Change in volume per atom and substitution energy of fluorine-doped crystals

The change in volume per atom and substitution energy in this table were calculated for 11 fluorine-doped crystals with SevenNet-l3i5. The calculations were run in SevenNet.

| crystal | crystal structure | defect | change in volume (%) | substitution energy (eV) |
|---|---|---|---|---|
| RhO2 | P4_2/mnm | F-doped, cell of 24 atoms | 1.013 | -1.4 |
| CaPd3O4 | Pm-3n | F-doped, cell of 32 atoms | 1.173 | -0.5 |
| CsO2 | I4/mmm | F-doped, −2% biaxial strain in the (001) plane, cell of 24 atoms | 0.972 | -0.7 |
| TiH2 | fluorite | F-doped, cell of 24 atoms | 1.868 | -2.9 |
| TaNbO5 | P2/m | F-doped, cell of 28 atoms | 0.797 | -0.4 |
| Ga2CO | R3m | F-doped, cell of 28 atoms | 2.658 | 0.4 |
| RuO2 | P4_2/mnm | F-doped, cell of 24 atoms | 0.699 | -0.7 |
| BaSrTi2O6 | Amm2 | F-doped, cell of 30 atoms | -0.284 | -0.8 |
| IrO2 | P4_2/mnm | F-doped, cell of 24 atoms | 0.850 | -0.3 |
| InHO2 | Pmn2_1 | F-doped, cell of 32 atoms | 1.626 | -0.6 |
| Li3AsO4 | Pmn2_1 | F-doped, cell of 32 atoms | 1.588 | -0.2 |

The substitution energy does not follow the change in volume per atom in any clear way here.

The energies listed are for neutral defects, where atoms are exchanged with the pure elements.